## Young's modulus and minimum optical phonon frequency across crystals that contain hydrogen

The following table covers 10 crystals that contain hydrogen and gives their Young's modulus and minimum optical phonon frequency as calculated with SevenNet-0 in SevenNet 0.13.0.

```
crystal                    Young's modulus (GPa)  min. optical phonon at Γ (cm⁻¹)
BaInH3 (cubic perovskite)                   13.2                           −350.0
CsKGeH6O6 (R3)                              16.9                             69.8
CsKHfH6O6 (R3)                              22.9                             52.5
K2CdH4 (I4/mmm)                             31.6                           −298.9
MgAs2H4O8 (P-1)                             33.0                           −432.4
K2CaH4 (I4/mmm)                             33.0                             60.2
NaMn2HO5 (Cm)                               48.4                             33.9
NaSn2HO5 (Cm)                               61.6                             37.3
ThCo2H2 (P6/mmm)                            64.5                           −696.1
Sr3CaHF7 (Amm2)                             71.3                             82.7
```

We see no clear trend linking the Young's modulus to the minimum optical phonon frequency in these data. The minimum optical phonon frequency ranges from −696.1 cm⁻¹ for ThCo2H2 up to 82.7 cm⁻¹ for Sr3CaHF7. Negative numbers in the frequency column mark imaginary phonon modes, and an imaginary mode indicates that this form of the structure is not stable.